Screening crystals of three elements by volume per atom, basal-plane product of resistivity and mean free path and density

This screening covered 10 crystals of three elements. Their volume per atom, basal-plane product of resistivity and mean free path and density were computed with PBE in VASP and are collected in the table.

```
crystal	structure	volume per atom (Å³)	basal-plane product of resistivity and mean free path (×10⁻¹⁶ Ω m²)	density (g/cm³)
LuNi2Si2	I4/mmm	14.6	11.81	7.921
HfNi2Si2	I4/mmm	13.6	11.89	8.570
Zr2CN	R-3m	12.6	10.44	6.857
LaCu2Si2	I4/mmm	17.2	16.69	6.205
CaCuS2	P4/mmm	20.2	13.89	3.441
Al2PN	R-3m	12.1	11.47	3.406
LiTiS2	R-3m	16.0	9.80	3.091
In2AsN	R3m	22.2	44.03	5.945
CoNiSi	P3m1	10.8	10.17	7.464
LaIrSi3	I4mm	18.3	19.89	7.547
```

Crystals with a larger volume per atom tend to have a larger basal-plane product of resistivity and mean free path as well, though not without exceptions. Compare LiTiS2 and Al2PN. The volume per atom of LiTiS2 (16.0 Å³) is larger than that of Al2PN (12.1 Å³), but the basal-plane product of resistivity and mean free path of LiTiS2 (9.80 ×10⁻¹⁶ Ω m²) is smaller than that of Al2PN (11.47 ×10⁻¹⁶ Ω m²). In2AsN has the largest basal-plane product of resistivity and mean free path in the set, at 44.03 ×10⁻¹⁶ Ω m², while the smallest basal-plane product of resistivity and mean free path belongs to LiTiS2, at 9.80 ×10⁻¹⁶ Ω m².